The values below are band gap and maximum atomic spin moment of 7 single layers that contain chlorine, computed with PBEsol as implemented in GPAW. These calculations start from structures relaxed with another method, rev-vdW-DF2.

```
crystal,band gap (eV),max. spin moment of an atom (μB)
MnGeCl6,0.753,4.271
MnCl2,1.874,4.376
MoCl3,0.374,0.754
Mn2As3P2Cl3,0.000,3.695
FeCl2,0.000,3.403
Fe2AsCl,0.000,2.267
ScFeCl6,0.737,3.810
```

The maximum atomic spin moment generally follows the band gap: a larger band gap mostly comes with a larger maximum atomic spin moment. The tendency does not hold for MoCl3 and Mn2As3P2Cl3. With 0.374 eV against 0.000 eV, MoCl3 leads in band gap, while its maximum atomic spin moment of 0.754 μB is smaller than the 3.695 μB of Mn2As3P2Cl3.